This section reports the mean nearest-neighbour distances of 8 crystals of space group Fm-3m. The values were calculated with UPET, using PET-MAD-S 1.6. The mean atomic mass in the table is not a calculated result but follows from the chemical formula.

| crystal | mean atomic mass (u) | mean nearest-neighbour distance (Å) |
|---|---|---|
| Rb2KInF6 | 44 | 2.346 |
| InCu7 | 70 | 2.618 |
| Ca2OsH6 | 31 | 1.899 |
| Li3WF6 | 32 | 2.090 |
| In2SnF6 | 51 | 2.219 |
| Cs2PdF6 | 54 | 2.205 |
| WPb3S6 | 100 | 2.633 |
| Ba2LaNbO6 | 60 | 2.243 |

In general, the mean nearest-neighbour distance is larger where the mean atomic mass is higher. This does not hold for Cs2PdF6 compared with Rb2KInF6. With a higher mean atomic mass, 54 u versus 44 u, Cs2PdF6 nonetheless has a smaller mean nearest-neighbour distance, 2.205 Å versus 2.346 Å.